**Calculated minimum direct gap and ionisation energy of films with (001) faces**

Below are the minimum direct gap and ionisation energy of 9 films with (001) faces. They were calculated with LDA. The program was GPAW. The crystal structures had been relaxed beforehand with a different method, r2SCAN.

\begin{tabular}{lrrrr}
\hline
crystal & crystal structure & film & minimum direct gap (eV) & ionisation energy (eV) \\
\hline
CsClO4(001) & F-43m & 16.2 Å & 5.40 & 7.3 \\
TiO2(001) & Pbcn & 9.8 Å & 2.48 & 7.3 \\
AgCl(001) & rock salt & 22.2 Å & 1.99 & 5.7 \\
GaAs(001) & Pa-3 & 3.5 Å & 1.88 & 5.5 \\
NaHS(001) & P2\_1/m & 11.6 Å & 3.03 & 5.5 \\
BaTeO3(001) & P2\_1/m & 6.8 Å & 3.78 & 5.4 \\
PbSe(001) & rock salt & 12.5 Å & 0.99 & 4.7 \\
PbS(001) & rock salt & 14.8 Å & 0.70 & 4.6 \\
Cs2Se(001) & Pnma & 10.7 Å & 1.57 & 3.0 \\
\hline
\end{tabular}

The mean ionisation energy is 6.7 eV for the 3 crystals that contain oxygen. It is 4.8 eV for all other crystals. As a rule, a larger minimum direct gap goes with a higher ionisation energy in this table. BaTeO3(001) and AgCl(001) go against this tendency. The minimum direct gap of BaTeO3(001) is larger, at 3.78 eV against 1.99 eV. Yet its ionisation energy is lower, at 5.4 eV against 5.7 eV.